We calculated the mean nearest-neighbour distance, band gap and density of 12 crystals of space group Pmn2_1 with WC in SIESTA, and the table collects the results. Unlike the other columns, the mean atomic mass comes directly from the formula, not from the calculations. Band gaps calculated with WC are usually smaller than measured ones.

| crystal | mean nearest-neighbour distance (Å) | band gap (eV) | mean atomic mass (u) | density (g/cm³) |
|---|---|---|---|---|
| YHO2 | 1.462 | 5.0 | 30 | 4.503 |
| Zn3MoN4 | 1.928 | 2.1 | 44 | 5.958 |
| AlInP2 | 2.417 | 1.3 | 51 | 3.655 |
| AlCuTe2 | 2.568 | 0.2 | 86 | 5.198 |
| V2CoRuSi2 | 2.366 | 0.0 | 53 | 6.934 |
| ScVSi2 | 2.478 | 0.0 | 38 | 4.161 |
| GaPt2Sb | 2.603 | 0.0 | 145 | 13.411 |
| Cs4PF | 2.976 | 0.0 | 97 | 3.794 |
| ScVGe2 | 2.577 | 0.0 | 60 | 6.101 |
| AlAuSeS | 2.484 | 0.0 | 84 | 7.158 |
| FeHO2 | 1.363 | 0.0 | 22 | 5.407 |
| AlCuSe2 | 2.374 | 0.0 | 62 | 4.682 |

Comparing any two crystals, the one with the higher mean atomic mass usually has the larger mean nearest-neighbour distance too. The tendency does not hold for V2CoRuSi2 and ScVSi2. Although V2CoRuSi2 has the higher mean atomic mass, 53 u compared with 38 u, its mean nearest-neighbour distance of 2.366 Å is smaller than the 2.478 Å of ScVSi2. The largest mean nearest-neighbour distance belongs to Cs4PF, at 2.976 Å. The smallest belongs to FeHO2, at 1.363 Å.